# Results for crystals that contain molybdenum: Young's modulus, mean nearest-neighbour distance and elastic constant C11

Calculated values of Young's modulus, mean nearest-neighbour distance and elastic constant C11 follow for 12 crystals that contain molybdenum. Method: PET-MAD-S 1.6+D3(BJ). Program: UPET.

```
crystal     structure  Young's modulus (GPa)  mean nearest-neighbour distance (Å)  C11 (GPa)
NaLiTiMoO6         R3                     98                                1.879        188
MoSeS           P-3m1                     74                                2.447        184
MoTeSe          P-6m2                     70                                2.624        140
Mo2TeSe2S         R3m                     67                                2.524        159
WMoO4           P-3m1                    146                                2.033        484
MoTeSe            R3m                     79                                2.598        151
ZnMoN2       P6_3/mmc                    353                                2.119        570
MoAsBr            R3m                     68                                2.555        167
Mo4Te3Se5        P3m1                     72                                2.580        152
Na2ZrMoO6          R3                    150                                2.005        222
Li2TiMoO6          R3                    151                                1.848        206
MoSe2             R3m                     80                                2.524        165
```

As a rule, though with exceptions, a crystal with a larger mean nearest-neighbour distance here has a lower elastic constant C11. ZnMoN2 goes against this. Its mean nearest-neighbour distance is larger than that of NaLiTiMoO6 (2.119 Å against 1.879 Å), yet its elastic constant C11 is higher (570 GPa against 188 GPa). The 6 crystals that contain selenium have a mean elastic constant C11 of 158 GPa. The others average 306 GPa.